Calculations with r2SCAN in the unnamed plane-wave code supply the surface energy, density of states near the Fermi level and work function of 14 films that contain vanadium, and the table collects the results.

| crystal | crystal structure | film | surface energy (J/m²) | DOS within 0.2 eV of the Fermi level (states/eV per atom) | work function (eV) |
|---|---|---|---|---|---|
| VGe2(11-20) | P6_222 | 4.0 Å | 1.2 | 0.6 | 4.56 |
| VCoSi(010) | Pnma | 7.0 Å | 3.2 | 1.1 | 4.79 |
| ZrTiVN3(11-20) | P3m1 | 4.6 Å | 2.7 | 0.5 | 3.00 |
| VWN2(100) | Imm2 | 5.6 Å | 2.9 | 0.7 | 4.58 |
| HfVSi4(010) | Amm2 | 5.4 Å | 1.9 | 0.6 | 4.63 |
| Ta2VC3(010) | Immm | 6.5 Å | 1.6 | 0.4 | 3.63 |
| VB2(10-11) | P6/mmm | 15.6 Å | 2.2 | 0.4 | 4.69 |
| V3Cu2(001) | I4/mmm | 13.7 Å | 2.3 | 0.9 | 4.60 |
| V8Au(110) | I4/mmm | 6.3 Å | 3.3 | 1.5 | 4.67 |
| VW3(010) | Cmmm | 8.9 Å | 3.4 | 0.8 | 4.84 |
| Ta6V7(10-11) | R-3m | 4.3 Å | 3.0 | 1.5 | 4.13 |
| V2C(11-20) | CdI2 type | 7.1 Å | 3.7 | 0.9 | 3.60 |
| VNi2(100) | Immm | 7.5 Å | 2.9 | 1.0 | 4.41 |
| VCoB2(100) | I-4m2 | 7.4 Å | 3.9 | 0.6 | 4.58 |

The work function ranges from 3.00 eV for ZrTiVN3(11-20) up to 4.84 eV for VW3(010), so these two crystals mark the smallest and the largest work function in the table. No clear trend emerges when the work function is set against the density of states near the Fermi level for the crystals listed here.